# Computed band gaps for crystals of space group Cm

The table lists the band gaps of 12 crystals of space group Cm, calculated with PBE in FLEUR. All values refer to crystal structures that had been relaxed with PBEsol in an earlier step. No calculation is needed for the mean atomic mass, which follows from the composition given by the formula.

```
crystal       mean atomic mass (u)  band gap (eV)
Sc5AlN6                       28.0           0.70
ZnSiO3                        28.3           1.13
Sc3Al3In2N8                   34.8           1.69
Sc2AlGaIn2N6                  41.7           1.27
Al2Ga3P5                      41.8           1.49
MnCo2NiB2                     42.2           0.00
Y3Sc2GaN6                     42.5           0.43
Si5Ge3                        44.8           0.46
CoCu                          61.2           0.00
NbW3Si6Ge2                    79.8           0.00
ZrHf5AlGaN2                  110.8           0.00
Ni3Sn2Bi2                    118.8           0.00
```

Although the mean atomic mass of Sc2AlGaIn2N6, 41.7 u, is almost equal to that of Y3Sc2GaN6, 42.5 u, their band gaps differ clearly, at 1.27 eV and 0.43 eV. Mean atomic mass and band gap are negatively correlated in this set: crystals whose mean atomic mass is higher mostly have a smaller band gap. This does not apply to every pair. Al2Ga3P5 has a higher mean atomic mass than Sc5AlN6 (41.8 u and 28.0 u) and nevertheless a larger band gap (1.49 eV and 0.70 eV). Likewise, Si5Ge3 combines a higher mean atomic mass than MnCo2NiB2 (44.8 u versus 42.2 u) with a larger band gap (0.46 eV versus 0.00 eV). Among the entries, 5 crystals contain aluminium. Their mean band gap is 1.03 eV, against 0.29 eV for the rest of the table.